For this numerical experiment the elastic constant C11, transverse speed of sound and longitudinal speed of sound of 10 crystals of two elements were calculated with PBE, using VASP 6.6.1, and the results are collected in the following table. Unlike the other columns, the mean atomic mass was not calculated but derived from the formula of each crystal.

```
crystal           C11 (GPa)  transverse speed of sound (km/s)  mean atomic mass (u)  longitudinal speed of sound (km/s)
Ta3Sb (Pm-3n)         358.3                              2.37                 166.2                               4.493
MgPb3 (P-6m2)          53.9                              0.94                 161.5                               2.315
CaHg (CsCl type)       54.5                              1.66                 120.3                               2.940
SnSe (rock salt)      122.8                              2.21                  98.8                               3.838
NbP (I4_1md)          330.3                              4.05                  61.9                               7.157
AlAs (Pa-3)           119.8                              3.30                  51.0                               5.590
CuO (rock salt)       205.4                              2.23                  39.8                               5.701
KCl (CsCl type)        47.8                              2.01                  37.3                               3.746
Li3In (Fm-3m)          32.3                              2.19                  33.9                               3.807
MgCl2 (I-42d)           7.4                              1.29                  31.7                               2.183
```

The calculated elastic constant C11 reaches its largest value for Ta3Sb, namely 358.3 GPa, and its smallest for MgCl2, namely 7.4 GPa. On the whole, the longitudinal speed of sound is higher where the elastic constant C11 is higher, even if not every pair of crystals follows this pattern. An exception to the trend appears when Ta3Sb is compared with CuO. The elastic constant C11 of Ta3Sb, 358.3 GPa, is higher than that of CuO, 205.4 GPa, and still its longitudinal speed of sound is lower, 4.493 km/s against 5.701 km/s.